## Point defects in crystals that contain oxygen: maximum gap near the Fermi level, change in volume per atom and maximum atomic spin moment

The table below lists the maximum gap near the Fermi level, change in volume per atom and maximum atomic spin moment of 8 point defects in crystals that contain oxygen, all of which I calculated with PBEsol in the unnamed code.

```
crystal  crystal structure                      defect  max. gap near the Fermi level (eV)  change in volume (%)  max. spin moment of an atom (μB)
BiFeO3                 R3c  Be-doped, cell of 40 atoms                               0.472                 -1.47                             3.342
MgZn2O3               P3m1  Ag-doped, cell of 48 atoms                               0.825                  1.11                             0.265
Bi2SeO2             I4/mmm  Gd-doped, cell of 25 atoms                               0.871                 -0.45                             6.782
TiO2              I4_1/amd  Zn-doped, cell of 30 atoms                               2.239                  0.90                             0.145
BaTiO3                Amm2  Gd-doped, cell of 40 atoms                               2.464                  4.57                             6.602
HfO2              P4_2/nmc  Gd-doped, cell of 24 atoms                               3.290                  2.24                             6.680
Al2O3                 R-3c  Ce-doped, cell of 40 atoms                               4.501                  4.75                             0.840
SiO2                P3_221  Yb-doped, cell of 27 atoms                               4.910                  8.59                             0.964
```

Where one crystal has a larger change in volume per atom than another, its maximum gap near the Fermi level is usually larger too. The maximum gap near the Fermi level of Ag-doped MgZn2O3 is smaller than that of Gd-doped Bi2SeO2 (0.825 eV against 0.871 eV), even though Ag-doped MgZn2O3 has the larger change in volume per atom (1.11 % against -0.45 %). I find the largest change in volume per atom for Yb-doped SiO2 and the smallest for Be-doped BiFeO3, at 8.59 % and -1.47 % respectively.